## Calculated surface energy and mean nearest-neighbour distance of films with (001) faces

Listed here are 18 films with (001) faces with their surface energy and mean nearest-neighbour distance. I obtained every value from rigid-ion Morse calculations run in LAMMPS 22 Jul 2025.

\begin{tabular}{lrrrr}
\hline
crystal & crystal structure & film & surface energy (J/m²) & mean nearest-neighbour distance (Å) \\
\hline
Al2Si2O7(001) & C2/c & 8.8 Å & 2.4 & 1.606 \\
Al2O3(001) & C2/m & 5.4 Å & 1.9 & 1.700 \\
Al4SiO8(001) & C2/m & 22.3 Å & 2.6 & 1.726 \\
LiAlO2(001) & P4\_12\_12 & 9.4 Å & 2.0 & 1.746 \\
MgTi2O5(001) & Cmcm & 4.9 Å & 1.4 & 1.817 \\
TiGeO4(001) & P-42\_1m & 11.8 Å & 2.4 & 1.849 \\
GeO2(001) & I4\_1/amd & 9.1 Å & 1.6 & 1.856 \\
MgGeO3(001) & Pnma & 9.9 Å & 2.0 & 1.896 \\
MgO(001) & Pm-3n & 6.6 Å & 1.6 & 1.941 \\
SnO2(001) & P4\_2/mnm & 8.0 Å & 2.6 & 1.967 \\
Sc2SnO5(001) & Cmcm & 15.7 Å & 1.4 & 2.014 \\
SrZnO2(001) & Pnma & 5.6 Å & 1.1 & 2.029 \\
MgZnO2(001) & I4\_1/amd & 10.6 Å & 1.1 & 2.083 \\
NiO(001) & rock salt & 4.1 Å & 1.1 & 2.095 \\
Mg2ZnO3(001) & I4/mmm & 6.3 Å & 1.1 & 2.100 \\
Ba2ZnO3(001) & C2/c & 12.4 Å & 0.9 & 2.190 \\
CaO(001) & rock salt & 9.7 Å & 0.8 & 2.387 \\
SrO(001) & rock salt & 13.0 Å & 0.6 & 2.573 \\
\hline
\end{tabular}

I see a general tendency for the mean nearest-neighbour distance to decrease as the surface energy increases. The tendency does not hold for SnO2(001) and Al2O3(001). Although SnO2(001) has the higher surface energy, 2.6 J/m² compared with 1.9 J/m², its mean nearest-neighbour distance of 1.967 Å is larger than the 1.700 Å of Al2O3(001). Another case I noted: the surface energy of MgGeO3(001) is higher than that of MgTi2O5(001) (2.0 J/m² and 1.4 J/m²), while its mean nearest-neighbour distance, at 1.896 Å, is larger than the 1.817 Å I obtained for MgTi2O5(001). I find the largest value of mean nearest-neighbour distance for SrO(001), 2.573 Å, and the smallest for Al2Si2O7(001), 1.606 Å.